Listed below are 10 germanium-doped crystals with their change in volume per atom and gap between filled and empty levels, calculated in the unnamed plane-wave code at the HSE06 level.

\begin{tabular}{lrrrr}
\hline
crystal & crystal structure & defect & change in volume (\%) & gap between filled and empty levels (eV) \\
\hline
Y2Si2O7 & P2\_1/m & Ge-doped, cell of 44 atoms & 0.90 & 6.7 \\
Si2CN4 & Aea2 & Ge-doped, cell of 28 atoms & -1.74 & 4.3 \\
TiO2 & I4\_1/amd & Ge-doped, cell of 54 atoms & -0.37 & 3.8 \\
In2Si2O7 & C2/m & Ge-doped, cell of 33 atoms & -1.00 & 1.1 \\
TiFe4Si3 & P4/mmm & Ge-doped, cell of 32 atoms & 0.79 & 1.1 \\
Cu2ZnSnS4 & I-42m & Ge-doped, cell of 32 atoms & 2.22 & 0.7 \\
SnTe & rock salt & Ge-doped, cell of 32 atoms & -2.94 & 0.0 \\
MgB4 & Pnma & Ge-doped, cell of 40 atoms & 4.19 & 0.0 \\
Ga4CdBi4S & Cm & Ge-doped, cell of 30 atoms & 0.70 & 0.0 \\
NbInO4 & P2/c & Ge-doped, cell of 24 atoms & -2.39 & 0.0 \\
\hline
\end{tabular}

Of all entries, Ge-doped MgB4 has the largest change in volume per atom (4.19 %) and Ge-doped SnTe the smallest change in volume per atom (-2.94 %). The gap between filled and empty levels and the change in volume per atom appear unrelated in these data.